Below are formation energy, minimum direct gap and mean nearest-neighbour distance for 10 crystals that contain sulfur. They come from calculations with TPSS, carried out in VASP 6.6.1.

| crystal | structure | formation energy (eV/atom) | minimum direct gap (eV) | mean nearest-neighbour distance (Å) |
|---|---|---|---|---|
| Pb3SeS2 | I4/mmm | -0.58 | 0.4 | 2.981 |
| Cd2SeS | P3m1 | -0.60 | 0.9 | 2.601 |
| KSbS2 | R-3m | -0.72 | 1.5 | 2.900 |
| HfS2 | Pca2_1 | -1.49 | 1.5 | 2.524 |
| ScPS4 | I-4 | -0.80 | 1.7 | 2.135 |
| NbCu3S4 | P-43m | -0.51 | 2.1 | 2.348 |
| Ga2TeS2 | I4_1md | -0.59 | 2.3 | 2.365 |
| AlPS4 | I-4 | -0.58 | 2.8 | 2.099 |
| Mg3SeS2 | I4/mmm | -1.49 | 3.0 | 2.597 |
| SrSO3 | P2_1/m | -2.17 | 4.6 | 1.763 |

On the whole, the minimum direct gap falls as the mean nearest-neighbour distance rises: where the mean nearest-neighbour distance is larger, the minimum direct gap is mostly smaller. The tendency does not hold for Mg3SeS2 and ScPS4. Although Mg3SeS2 has the larger mean nearest-neighbour distance, 2.597 Å compared with 2.135 Å, its minimum direct gap of 3.0 eV is larger than the 1.7 eV of ScPS4. Pb3SeS2 has the largest mean nearest-neighbour distance here, at 2.981 Å, and SrSO3 the smallest, at 1.763 Å.